**Computed band gap and elastic constant C11 for a set of crystals with the cubic perovskite structure**

Each row of the table corresponds to one of 15 crystals with the cubic perovskite structure and gives its band gap and elastic constant C11. The values were calculated with PBEsol using GPAW. With PBEsol, calculated band gaps tend to come out smaller than the measured values.

```
crystal  band gap (eV)  C11 (GPa)
CsBaI3           3.503      33.12
CsSrI3           3.596      36.26
CsCdI3           0.000      41.56
RbGeI3           0.285      50.72
CsCdBr3          0.679      54.39
LiPbH3           0.000      62.81
CsCdCl3          1.659      65.42
CsCdF3           3.169     113.34
LiSrH3           1.628     116.08
KCoF3            0.000     132.40
BaGeO3           0.000     281.02
CsNbO3           1.303     353.43
LaNbO3           0.000     371.73
CaSiO3           3.768     379.34
HfGeO3           1.423     381.07
```

There is no evident connection between the band gap and the elastic constant C11 of the crystals listed here. In the series CsCdF3 113.34 GPa, CsCdCl3 65.42 GPa, CsCdBr3 54.39 GPa, CsCdI3 41.56 GPa, where only one element changes as it moves down its group, the elastic constant C11 falls at every step. The elastic constant C11 ranges from 33.12 GPa for CsBaI3 up to 381.07 GPa for HfGeO3.